# Point defects in crystals that contain nitrogen: density of states near the Fermi level, distance to the site's neighbours and change in volume per atom

This table holds calculated density of states near the Fermi level, distance to the site's neighbours and change in volume per atom for 9 point defects in crystals that contain nitrogen. The calculations used r2SCAN and were run in the unnamed plane-wave code.

```
crystal    crystal structure                      defect  DOS within 0.4 eV of the Fermi level (states/eV per atom)  mean distance to neighbours (Å)  change in volume (%)
Ti5C2N3                 C2/m   P-doped, cell of 30 atoms                                                      0.342                           2.3081                   3.5
Zr2Hf3N5                R-3m  Sc-doped, cell of 30 atoms                                                      0.293                           2.2735                  -0.5
Ta2VN3                    P3                    8.33% Ti                                                      0.151                           2.1416                  -0.7
HfTi4N5                 R-3m                     6.67% C                                                      0.385                           2.1146                   0.4
Nb5C2N3                P-6m2  Cl-doped, cell of 40 atoms                                                      0.328                           2.3900                   1.8
Zr3HfTiN5                R3m                     6.67% C                                                      0.334                           2.2618                   0.5
Ti2N                  rutile                     12.5% V                                                      0.488                           2.0151                  -1.9
Ti3CN2                 P-3m1                     12.5% B                                                      0.300                           2.1555                   1.4
WN                   WC type                      25% Sb                                                      0.341                           2.3729                  10.9
```

WN with 25% Sb has the largest change in volume per atom in the table, at 10.9 %. Ti2N with 12.5% V has the smallest, at -1.9 %. Where the change in volume per atom is larger, the distance to the site's neighbours is mostly larger too. Compare Ti3CN2 with 12.5% B with Sc-doped Zr2Hf3N5. The change in volume per atom is 1.4 % for Ti3CN2 with 12.5% B and -0.5 % for Sc-doped Zr2Hf3N5. The distance to the site's neighbours is 2.1555 Å for Ti3CN2 with 12.5% B and 2.2735 Å for Sc-doped Zr2Hf3N5, so Ti3CN2 with 12.5% B has the smaller distance to the site's neighbours despite its larger change in volume per atom.